Computed elastic constant C33 and shear modulus of crystals of space group R3m

The table lists 9 crystals of space group R3m with their elastic constant C33 and shear modulus. All values were calculated with MACE-MPA-0 in MACE 0.3.16.

```
crystal	C33 (GPa)	shear modulus (GPa)
BaHfSe2	77.4	3.72
PtPbTeS	53.5	9.49
NaAgO	55.4	13.39
In5SbAs4	85.0	18.72
YAsO3	72.7	21.68
Mg3Cd4O7	184.9	24.45
Si5Ge2C3	254.0	41.68
Fe2NiPt	275.2	48.79
Co7W3Mo3	426.8	101.87
```

Of all entries, Co7W3Mo3 has the highest elastic constant C33 (426.8 GPa). At the other end stands PtPbTeS, with 53.5 GPa. A trend is visible. Crystals with a higher elastic constant C33 mostly show a higher shear modulus. Not every pair follows this. BaHfSe2 has an elastic constant C33 of 77.4 GPa, and NaAgO one of 55.4 GPa. The shear modulus of BaHfSe2 is lower, however, at 3.72 GPa compared with 13.39 GPa.